# Calculated density of states near the Fermi level and work function of films that contain tellurium

The table below lists the density of states near the Fermi level and work function of 6 films that contain tellurium, which we calculate with PBEsol in CP2K. The calculations start from crystal structures relaxed with r2SCAN.

```
crystal           crystal structure    film  DOS within 0.2 eV of the Fermi level (states/eV per atom)  work function (eV)
Ta4InTe4Se4(001)              F-43m  16.5 Å                                                        0.4                4.77
Zr5Te4(110)                    I4/m  22.8 Å                                                        0.6                3.76
AuPd2Te6(10-10)               P-31m  12.3 Å                                                        0.5                4.79
BaMo3Te3(0001)               P6_3/m   6.8 Å                                                        0.9                3.25
Y5AuTe4(001)                   I4/m   9.1 Å                                                        0.7                3.31
PdTe(10-10)               NiAs type   3.6 Å                                                        0.6                4.70
```

The work function and the density of states near the Fermi level largely run against each other: a larger work function usually comes with a lower density of states near the Fermi level. Compared with Ta4InTe4Se4(001), AuPd2Te6(10-10) has a larger work function, 4.79 eV against 4.77 eV, but a density of states near the Fermi level that is higher, 0.5 states/eV per atom against 0.4 states/eV per atom. The work function hardly separates BaMo3Te3(0001) (3.25 eV) from Y5AuTe4(001) (3.31 eV), yet their density of states near the Fermi level does: 0.9 states/eV per atom against 0.7 states/eV per atom. The work function ranges from 3.25 eV for BaMo3Te3(0001) to 4.79 eV for AuPd2Te6(10-10).